Below are the volume per atom and formation energy of 6 crystals that contain sodium. We calculated them with PET-OMAD-S, using UPET 0.3.1. Unlike the other values, the mean atomic mass is simply worked out from the formula.

| crystal | structure | volume per atom (Å³) | formation energy (eV/atom) | mean atomic mass (u) |
|---|---|---|---|---|
| K3NaCu4Mo4N8 | I-4m2 | 15.835 | -0.026 | 44.52 |
| NaIn3 | Cu3Au type | 24.623 | -0.106 | 91.86 |
| NaLi3H8N4 | C2 | 8.885 | -0.519 | 6.74 |
| NaHg | Cmcm | 24.560 | -0.245 | 111.79 |
| CsNaPb2Br6 | P4/mmm | 40.068 | -1.237 | 104.97 |
| Na4Au2CS | Amm2 | 19.291 | -0.120 | 66.25 |

The volume per atom ranges from 8.885 Å³ for NaLi3H8N4 to 40.068 Å³ for CsNaPb2Br6. Crystals with a larger volume per atom tend to have a higher mean atomic mass as well. The rule is not strict. Compare NaIn3 and NaHg. NaIn3 has the larger volume per atom, 24.623 Å³ against 24.560 Å³. But its mean atomic mass, 91.86 u, is lower than the 111.79 u of NaHg. These results say nothing about whether each crystal can actually be made. Some of them exist only on paper.